Below you will find 10 sheets that contain molybdenum with their mean nearest-neighbour distance, energy above the bulk and layer spacing, all of them computed with PET-OMat-S+D3(BJ) in UPET.

| crystal | form | mean nearest-neighbour distance (Å) | energy above the bulk (J/m²) | layer spacing (Å) |
|---|---|---|---|---|
| MoS2 | 2 layers | 2.398 | 0.499 | 6.11 |
| W2MoS6 | 3 layers | 2.404 | 0.518 | 6.14 |
| Mo2SeS3 | 3 layers | 2.419 | 0.527 | 6.21 |
| WMoSe2S2 | 3 layers | 2.442 | 0.539 | 6.31 |
| W2Mo2Te3S5 | 2 layers | 2.477 | 0.479 | 6.85 |
| Mo3TeSe4S | 2 layers | 2.505 | 0.570 | 6.47 |
| MoSe2 | 2 layers | 2.527 | 0.557 | 6.36 |
| WMoTe3S | 3 layers | 2.564 | 0.585 | 6.79 |
| MoTeSe | 5 layers | 2.595 | 0.584 | 6.65 |
| WMoTe4 | 3 layers | 2.719 | 0.606 | 6.88 |

The lowest energy above the bulk belongs to W2Mo2Te3S5, at 0.479 J/m². The highest belongs to WMoTe4, at 0.606 J/m². There is a general tendency for the mean nearest-neighbour distance and the energy above the bulk to rise together, though not in every case. Compare W2Mo2Te3S5 and W2MoS6: the mean nearest-neighbour distance is larger for W2Mo2Te3S5 (2.477 Å, against 2.404 Å), but the energy above the bulk is lower (0.479 J/m², against 0.518 J/m²). On average, the energy above the bulk is 0.531 J/m² for the 7 crystals that contain sulfur and 0.582 J/m² for the remaining ones.